We report calculated maximum shift of a host atom and outward shift of the neighbours for 15 point defects in crystals that contain selenium. Calculations used PBE+D3(BJ) in VASP.

\begin{tabular}{lrrrr}
\hline
crystal & crystal structure & defect & max. shift of a host atom (Å) & mean outward shift of neighbours (Å) \\
\hline
Ga4TeSeS2 & R3m & S-on-Se antisite, cell of 32 atoms & 0.04 & -0.04 \\
Pt2Se3S & Pm & Se vacancy (site 3 of 3), cell of 23 atoms & 0.09 & -0.01 \\
HfSe2 & CdI2 type & Hf vacancy, +1.5\% biaxial strain in the (0001) plane, cell of 26 atoms & 0.99 & 0.05 \\
WMoSeS3 & P3m1 & S-on-Se antisite, cell of 24 atoms & 0.02 & -0.02 \\
Al2SeS & P-6m2 & Al-on-Se antisite, cell of 32 atoms & 0.41 & 0.34 \\
TiSnSe2S2 & P3m1 & S-on-Se antisite (next to 3 Ti), cell of 24 atoms & 0.04 & -0.04 \\
Mo2TeSe3 & P3m1 & Mo vacancy (next to 3 Se and 3 Te), cell of 23 atoms & 0.13 & -0.09 \\
Hf2Ti2TeSe7 & Cm & Hf vacancy (next to 4 Se and 2 Te), cell of 23 atoms & 0.99 & -0.11 \\
SbSeI & Pnma & Se vacancy, cell of 23 atoms & 0.53 & -0.20 \\
Sn4SeS7 & Cm & Sn vacancy (site 1 of 4), cell of 23 atoms & 1.24 & -0.23 \\
Sb2Se3 & R-3m & Se vacancy (3-fold site), cell of 34 atoms & 0.16 & -0.14 \\
NbW3SeS7 & P3m1 & S vacancy (site 4 of 7), cell of 35 atoms & 0.19 & 0.11 \\
WSe2 & P6\_3/mmc & W vacancy, +0.8\% biaxial strain in the (0001) plane, cell of 23 atoms & 0.07 & -0.02 \\
VWSe4 & P-6m2 & W vacancy, cell of 23 atoms & 0.04 & -0.03 \\
Ga4TeSe2S & P3m1 & Ga-on-S antisite, cell of 32 atoms & 0.14 & 0.05 \\
\hline
\end{tabular}

The data give no consistent trend linking outward shift of the neighbours to maximum shift of a host atom. The maximum shift of a host atom of the Sn vacancy in Sn4SeS7, 1.24 Å, is the maximum of the set. The minimum, 0.02 Å, belongs to the S-on-Se antisite in WMoSeS3.